**Calculated substitution energy, change in volume per atom and distance to the site's neighbours of lead-doped crystals**

The table below gives the substitution energy, change in volume per atom and distance to the site's neighbours of 9 lead-doped crystals. All values were obtained from MACE-MPA-0 calculations carried out in MACE 0.3.16.

| crystal | crystal structure | defect | substitution energy (eV) | change in volume (%) | mean distance to neighbours (Å) |
|---|---|---|---|---|---|
| AlN | wurtzite | Pb-doped, −1.5% biaxial strain in the (0001) plane, cell of 36 atoms | 6.291 | 2.09 | 2.19 |
| Th3In5 | Cmcm | Pb-doped, cell of 32 atoms | 0.227 | 0.36 | 3.31 |
| Si4Ge3C | P-43m | Pb-doped, cell of 32 atoms | 1.018 | 2.17 | 2.66 |
| Ba2TaBiO6 | R-3 | Pb-doped, cell of 40 atoms | 0.434 | 0.49 | 2.45 |
| Ni2BiAs | P-6m2 | Pb-doped, cell of 32 atoms | 0.210 | -0.14 | 2.67 |
| In2Ge2O7 | Fd-3m | Pb-doped, cell of 44 atoms | 1.909 | 1.63 | 2.30 |
| AlAs | zinc blende | Pb-doped, cell of 54 atoms | 1.806 | 0.96 | 2.71 |
| TaAlB4 | Pmmm | Pb-doped, cell of 24 atoms | 4.133 | 6.04 | 2.62 |
| GaAgSe2 | I-42d | Pb-doped, cell of 32 atoms | 0.234 | 2.38 | 2.95 |

Values of the substitution energy range from 0.210 eV for Pb-doped Ni2BiAs to 6.291 eV for Pb-doped AlN. In general, the distance to the site's neighbours tends to be smaller where the substitution energy is higher. This tendency is not without exceptions. Pb-doped AlAs has a higher substitution energy than Pb-doped Ba2TaBiO6 (1.806 eV against 0.434 eV), yet its distance to the site's neighbours is larger (2.71 Å against 2.45 Å). Separating the table into the 3 crystals that contain aluminium and the others gives mean substitution energies of 4.077 eV and 0.672 eV respectively.